The minimum direct gap, effective electron mass and mean nearest-neighbour distance of crystals of space group Amm2

This table contains the minimum direct gap, effective electron mass and mean nearest-neighbour distance of 8 crystals of space group Amm2. All values were obtained from calculations with r2SCAN+D3(BJ) in the unnamed plane-wave code.

```
crystal   minimum direct gap (eV)  electron mass (mₑ)  mean nearest-neighbour distance (Å)
InB5P3N3                    0.659                0.17                               1.6411
GaB5P3N3                    0.760                0.22                               1.6150
AlB5P3N3                    0.794                0.26                               1.6108
Al3PN2                      1.094                0.26                               1.9278
B3PN2                       1.174                0.27                               1.5606
B2PN                        1.394                0.47                               1.5775
Ag5PS4I2                    1.804                0.23                               2.3792
NaYZr2O6                    4.465                0.51                               2.0811
```

A tendency can be observed for the effective electron mass to be larger in crystals whose minimum direct gap is larger, though not without exceptions. The tendency does not hold for Ag5PS4I2 and B3PN2. The minimum direct gap is 1.804 eV for Ag5PS4I2 and 1.174 eV for B3PN2, but the effective electron mass of Ag5PS4I2, 0.23 mₑ, is smaller than the 0.27 mₑ of B3PN2. Of the crystals in the table, NaYZr2O6 has the largest minimum direct gap (4.465 eV) and InB5P3N3 the smallest (0.659 eV). In the sequence AlB5P3N3 0.794 eV, GaB5P3N3 0.760 eV, InB5P3N3 0.659 eV, where only one element changes down a group, each step brings a fall in the minimum direct gap. Averaged over the 5 crystals that contain boron, the minimum direct gap is 0.956 eV. For the others, the mean is 2.454 eV.